# Point defects in crystals that contain silicon: calculated outward shift of the neighbours and defect formation energy

Below are 11 point defects in crystals that contain silicon. Their outward shift of the neighbours and defect formation energy come from PBEsol calculations carried out in VASP.

```
crystal    crystal structure                                                      defect  mean outward shift of neighbours (Å)  defect formation energy (eV)
ZnSiN2                   R3m  Si-on-N antisite (next to 3 Si and 1 Zn), cell of 28 atoms                                  0.24                           4.4
FePdSi4                 R-3m                         Pd-on-Fe antisite, cell of 24 atoms                                  0.13                           0.7
SrAl2Si2               P-3m1                         Al-on-Si antisite, cell of 30 atoms                                  0.04                           1.3
CoNi3Si8               Pm-3m                                Si vacancy, cell of 23 atoms                                  0.03                           1.7
NbSi2                 P6_222                         Nb-on-Si antisite, cell of 27 atoms                                  0.02                           1.3
Ni3Si             Cu3Au type                         Si-on-Ni antisite, cell of 32 atoms                                  0.00                          -0.7
YTaCu2Si4               P4mm                         Cu-on-Ta antisite, cell of 32 atoms                                 -0.03                           2.9
Si5GeN8                   Pm                   N vacancy (site 2 of 8), cell of 27 atoms                                 -0.09                           5.4
SiGeO4                    Pc                         Si-on-Ge antisite, cell of 24 atoms                                 -0.12                          -3.5
Si2GeSn                 Pmm2                 Si vacancy (next to 4 Ge), cell of 23 atoms                                 -0.27                           2.3
Si                      C2/m                  Si vacancy (site 3 of 4), cell of 31 atoms                                 -0.38                           2.6
```

In this table, the outward shift of the neighbours and the defect formation energy show no clear relation.

The defects considered are neutral. Atoms removed or added are exchanged with the pure elements.